Crystals of four elements: density, formation energy and volume per atom

The data set covers 13 crystals of four elements. Their density, formation energy and volume per atom are computed values, from SevenNet-l3i5 calculations run in SevenNet 0.13.0. Mean atomic mass depends only on the formula, so it is listed as given rather than computed.

| crystal | structure | density (g/cm³) | formation energy (eV/atom) | mean atomic mass (u) | volume per atom (Å³) |
|---|---|---|---|---|---|
| GaIn3Sb2P2 | Fmm2 | 5.047 | -0.19 | 89.96 | 29.598 |
| GeBiSbS4 | I-4m2 | 5.173 | -0.18 | 75.94 | 24.380 |
| BaSrTi2O6 | Amm2 | 5.344 | -3.11 | 41.67 | 12.947 |
| Ce2SiSnO8 | I-4m2 | 5.371 | -2.70 | 46.25 | 14.300 |
| AlIn4As4N | Cm | 5.439 | -0.16 | 80.00 | 24.423 |
| MgZn2Cd2O5 | Cm | 5.444 | -1.48 | 45.99 | 14.028 |
| Sc2AlIn2N5 | Imm2 | 5.926 | -0.82 | 41.66 | 11.672 |
| GaTlAsP | R3m | 6.072 | -0.09 | 95.00 | 25.980 |
| Hf2Si2SO7 | Cm | 6.118 | -2.78 | 46.43 | 12.603 |
| LuMgScO4 | I4mm | 6.345 | -2.95 | 44.03 | 11.523 |
| LaNiBN | P4/nmm | 7.066 | -1.00 | 55.60 | 13.068 |
| Zr2ZnInNi | Cmmm | 7.580 | -0.39 | 84.27 | 18.461 |
| HfAl2PbO6 | Imm2 | 8.263 | -2.60 | 53.56 | 10.765 |

On the whole, formation energy and mean atomic mass rise together: where the formation energy is higher, the mean atomic mass tends to be higher as well. Sc2AlIn2N5 and Hf2Si2SO7 go against this tendency. The formation energy of Sc2AlIn2N5 is higher (-0.82 eV/atom compared with -2.78 eV/atom), but its mean atomic mass, at 41.66 u, is lower than the 46.43 u of Hf2Si2SO7. GaTlAsP has the highest formation energy of all entries, at -0.09 eV/atom. At the other end is BaSrTi2O6, with -3.11 eV/atom.

These calculations do not show whether all of these crystals can be made, and some of them exist only on paper.